### Distance to the site's neighbours, substitution energy and change in volume per atom across a set of point defects in crystals that contain sulfur

The table below lists the distance to the site's neighbours, substitution energy and change in volume per atom of 10 point defects in crystals that contain sulfur, all calculated with PET-OMat-S in UPET 0.3.1.

| crystal | crystal structure | defect | mean distance to neighbours (Å) | substitution energy (eV) | change in volume (%) |
|---|---|---|---|---|---|
| ReMoTe2S2 | Imm2 | Sb-doped, cell of 24 atoms | 2.70 | 2.426 | 6.87 |
| MgCdS2 | P4/mmm | I-doped, cell of 32 atoms | 2.94 | 1.408 | 3.18 |
| Cr2S3 | R-3 | Br-doped, cell of 30 atoms | 2.66 | 0.266 | 2.98 |
| Zn5Te4S | R3m | Sb-doped, cell of 40 atoms | 2.81 | 1.709 | 1.67 |
| Cd4TeSeS2 | Pmm2 | Sb-doped, cell of 32 atoms | 2.75 | 1.972 | 1.58 |
| AlGa2InS6 | R3 | Zn-doped, cell of 30 atoms | 2.82 | 0.414 | 1.03 |
| Zn3SeS2 | C222_1 | P-doped, cell of 24 atoms | 2.31 | 1.918 | 0.60 |
| Al2CdSO3 | R-3m | Ag-doped, cell of 28 atoms | 2.26 | 1.797 | −0.30 |
| In2S3 | R-3c | Ir-doped, cell of 30 atoms | 2.41 | 0.684 | −2.57 |
| Zn2CdS3 | R3 | N-doped, cell of 24 atoms | 2.04 | 3.009 | −3.09 |

At 2.94 Å, the distance to the site's neighbours of I-doped MgCdS2 is largest among these crystals, and at 2.04 Å, that of N-doped Zn2CdS3 is smallest. On the whole, the distance to the site's neighbours follows the change in volume per atom, with crystals of larger change in volume per atom mostly showing a larger distance to the site's neighbours. Comparing Sb-doped ReMoTe2S2 with Zn-doped AlGa2InS6 shows a departure from the tendency: Sb-doped ReMoTe2S2 has the larger change in volume per atom (6.87 % versus 1.03 %) but the smaller distance to the site's neighbours (2.70 Å versus 2.82 Å). A further exception is found in Br-doped Cr2S3 and Sb-doped Cd4TeSeS2. With 2.98 %, Br-doped Cr2S3 has a larger change in volume per atom than Sb-doped Cd4TeSeS2, which has 1.58 %, but the distance to the site's neighbours of Br-doped Cr2S3, 2.66 Å, is smaller than the 2.75 Å of Sb-doped Cd4TeSeS2. For the 3 crystals that contain tellurium, the distance to the site's neighbours averages 2.75 Å. The remaining entries average 2.49 Å.